**Table of band gaps for crystals of space group P3m1 that contain tellurium**

We calculated the band gaps of 8 crystals of space group P3m1 that contain tellurium with MS2. The runs were done in GPAW 26.7.0. The table shows the results. The geometries used here were relaxed with another method, PBE. Mean atomic mass is fixed by the formula. It is not an output of the calculations.

```
crystal	mean atomic mass (u)	band gap (eV)
Zn2TeSe	84	0.7
Zn5HgTe4Se2	100	0.0
Mg3TeSeS	52	2.0
Cd2TeSe	108	0.5
ZnCd3Te4	114	0.9
Mg5HgTe4Se2	83	1.0
Hg2TeSe	152	0.0
MgZnCdTe3	97	1.2
```

Consider Zn2TeSe 0.7 eV, Cd2TeSe 0.5 eV, Hg2TeSe 0.0 eV. One element goes down a group from each crystal to the next. The band gap falls every time. Crystals with a larger band gap mostly have a lower mean atomic mass. One exception is ZnCd3Te4. It has a larger band gap than Zn5HgTe4Se2 (0.9 eV against 0.0 eV), but a higher mean atomic mass (114 u against 100 u). The 3 crystals that contain magnesium have a mean band gap of 1.4 eV. The others have a mean of 0.4 eV.